### Calculated mean nearest-neighbour distance and lattice parameter b for crystals of space group P2_1/m that contain tellurium

This table collects calculated mean nearest-neighbour distance and lattice parameter b for 6 crystals of space group P2_1/m that contain tellurium, obtained with PET-OMAD-S in UPET.

| crystal | mean nearest-neighbour distance (Å) | b (Å) |
|---|---|---|
| PdSnTe2 | 2.685 | 4.454 |
| Pb3TeSe2 | 3.080 | 4.389 |
| SnPbTeSe | 3.038 | 4.372 |
| In6Te7 | 2.926 | 4.350 |
| PdPtTe2 | 2.617 | 3.968 |
| Pt2TeS | 2.388 | 3.791 |

As a tendency, the lattice parameter b increases with the mean nearest-neighbour distance, so crystals with a larger mean nearest-neighbour distance mostly show a larger lattice parameter b. The tendency does not hold for SnPbTeSe and PdSnTe2. Although the mean nearest-neighbour distance of SnPbTeSe is larger (3.038 Å against 2.685 Å), its lattice parameter b is smaller (4.372 Å against 4.454 Å). The lattice parameter b of PdSnTe2, 4.454 Å, is the largest value in the table, and that of Pt2TeS, 3.791 Å, is the smallest.